This data set holds 7 point defects in crystals that contain lithium with their density of states near the Fermi level and maximum atomic spin moment, all calculated with PBEsol using the unnamed code.

| crystal | crystal structure | defect | DOS within 0.4 eV of the Fermi level (states/eV per atom) | max. spin moment of an atom (μB) |
|---|---|---|---|---|
| LiMg6MnO8 | P4/mmm | H-doped, cell of 32 atoms | 0.081 | 3.6 |
| LiNiP2O7 | C2 | Li-on-P antisite, cell of 33 atoms | 0.292 | 1.0 |
| LiCo2O4 | Imma | Na-doped, cell of 28 atoms | 0.591 | 2.3 |
| LiMnAs | P4/nmm | Mn vacancy, cell of 23 atoms | 0.292 | 3.3 |
| LiMnPd2 | Heusler | Mn-on-Pd antisite, cell of 32 atoms | 0.407 | 3.8 |
| Li2NbOsO6 | R-3 | Te-doped, cell of 40 atoms | 0.257 | 1.0 |
| LiCo2 | P6_3/mmc | Li-on-Co antisite (site 1 of 2), cell of 36 atoms | 0.971 | 1.6 |

The Li-on-Co antisite in LiCo2 came out with the highest density of states near the Fermi level (0.971 states/eV per atom), while H-doped LiMg6MnO8 had the lowest (0.081 states/eV per atom). No clear connection between the maximum atomic spin moment and the density of states near the Fermi level appeared in these data. Averaged over the 3 crystals that contain manganese, the density of states near the Fermi level was 0.260 states/eV per atom. For the remaining crystals the mean was 0.528 states/eV per atom.